### Table of band gap and effective electron mass for crystals that contain lanthanum

What follows is a table of band gap and effective electron mass for 6 crystals that contain lanthanum, computed with vdW-DF-cx in SIESTA. The crystal structures themselves had been relaxed beforehand with a different method, PBE.

| crystal | structure | band gap (eV) | electron mass (mₑ) |
|---|---|---|---|
| La4S3N2 | Pnnm | 1.090 | 0.932 |
| LaYAl2O6 | P4/mmm | 3.064 | 0.502 |
| La4Te3N2 | Pnnm | 0.600 | 0.643 |
| LaY7H8O8 | P4mm | 1.957 | 0.568 |
| LaYH2O2 | P4/nmm | 2.325 | 0.794 |
| LaYTa2O8 | P2 | 3.858 | 1.758 |

I could not find any clear connection between the effective electron mass and the band gap in these crystals. LaYTa2O8 has the largest effective electron mass in the table, at 1.758 mₑ. The smallest effective electron mass belongs to LaYAl2O6, at 0.502 mₑ. Calculations of this sort don't establish that each crystal can be made, and some of them exist only on paper.